### Crystals of four elements, with calculated minimum direct gap and effective hole mass

The table below gives minimum direct gap and effective hole mass for 14 crystals of four elements, calculated with r2SCAN using GPAW 26.7.0. No calculation went into the mean atomic mass. It is derived from the formula of each crystal.

| crystal | structure | minimum direct gap (eV) | hole mass (mₑ) | mean atomic mass (u) |
|---|---|---|---|---|
| ZrHf2TiO8 | Cm | 3.527 | 2.9 | 52 |
| KScSiO4 | P6_3 | 4.890 | 2.8 | 25 |
| LuYTa2O8 | P2 | 4.923 | 2.0 | 63 |
| K2CdSiS4 | I-42m | 2.576 | 1.5 | 43 |
| Sr2ZrHfO6 | Fm-3m | 4.104 | 1.3 | 54 |
| Ba3Ta2PbO9 | P6_3/mmc | 3.514 | 0.9 | 75 |
| Zr2HfPb3O9 | P3m1 | 3.498 | 0.9 | 75 |
| ZrSi5Ge2C4 | R3 | 1.059 | 0.4 | 35 |
| MgCd2HgS4 | P3m1 | 1.228 | 0.4 | 72 |
| TlPbI2Br | Pmmm | 1.776 | 0.4 | 149 |
| Al2GaBAs4 | Pmm2 | 1.074 | 0.2 | 54 |
| MgSnTeSe | P3m1 | 0.506 | 0.2 | 87 |
| ZnSiSbAs | I2_12_12_1 | 0.713 | 0.1 | 73 |
| Pb4Te2SeS | Pmm2 | 0.659 | 0.1 | 149 |

As a rule, the effective hole mass is larger where the minimum direct gap is larger. This is a tendency, not a strict law. Compare LuYTa2O8 with ZrHf2TiO8. Although LuYTa2O8 has the larger minimum direct gap (4.923 eV, against 3.527 eV), its effective hole mass of 2.0 mₑ is smaller than the 2.9 mₑ of ZrHf2TiO8. Of the crystals in the table, 6 contain oxygen. Their effective hole mass averages 1.8 mₑ, while the other crystals average 0.4 mₑ.